This table covers 6 gallium vacancies. Its columns give the outward shift of the neighbours and maximum shift of a host atom. The numbers come from PBE calculations run in VASP 6.6.1.

```
crystal     crystal structure                                               defect  mean outward shift of neighbours (Å)  max. shift of a host atom (Å)
Ga4Sb3As                 P3m1           Ga vacancy (site 3 of 4), cell of 31 atoms                                 -0.30                          0.359
Al2Ga3AsP4               Imm2  Ga vacancy (next to 1 As and 3 P), cell of 29 atoms                                 -0.16                          0.371
GaP               zinc blende                         Ga vacancy, cell of 31 atoms                                 -0.10                          0.097
AlGaInP3                   Cm                         Ga vacancy, cell of 35 atoms                                 -0.07                          0.196
Ga4AsP3                  R-3m  Ga vacancy (next to 1 Ga and 3 P), cell of 31 atoms                                  0.07                          0.614
Al2GaInN4               P-42m                         Ga vacancy, cell of 31 atoms                                  0.28                          0.291
```

Let us start with the outward shift of the neighbours. The Ga vacancy in Al2GaInN4 has the largest outward shift of the neighbours in the table, at 0.28 Å. The Ga vacancy in Ga4Sb3As has the smallest, at -0.30 Å. The outward shift of the neighbours and the maximum shift of a host atom do not follow each other in any clear way. Knowing one does not tell you the other in this table. Take the 3 crystals that contain arsenic. Their outward shift of the neighbours averages -0.13 Å. The other crystals average 0.04 Å.